Calculated mean nearest-neighbour distance and effective electron mass for crystals that contain tungsten

The table lists the mean nearest-neighbour distance and effective electron mass of 14 crystals that contain tungsten, calculated with PBE in CP2K.

```
crystal        structure  mean nearest-neighbour distance (Å)  electron mass (mₑ)
Cs2HfWCl6          P-3m1                                 2.77                 0.1
Sr2MgWO6            I4/m                                 2.09                 1.3
Hg3WPb3Sb2O14       P321                                 2.03                 0.8
WPbO4             I4_1/a                                 1.94                 1.0
WMoPb2O8             I-4                                 1.94                 1.2
HfW2SnN4O4            Cm                                 1.93                 1.1
WO3               P6/mmm                                 1.91                 0.3
ZnWO4               P2/c                                 1.88                 1.3
ZrWO5               I4mm                                 1.87                 0.4
WN2                Fd-3m                                 1.85                 0.2
WGeO5               I4mm                                 1.82                 1.1
W3MoO12               P4                                 1.82                 0.2
WMoO6               P4/n                                 1.82                 0.2
CrWO6               Cmm2                                 1.71                 1.1
```

In this set, the mean nearest-neighbour distance does not follow the effective electron mass in any clear way.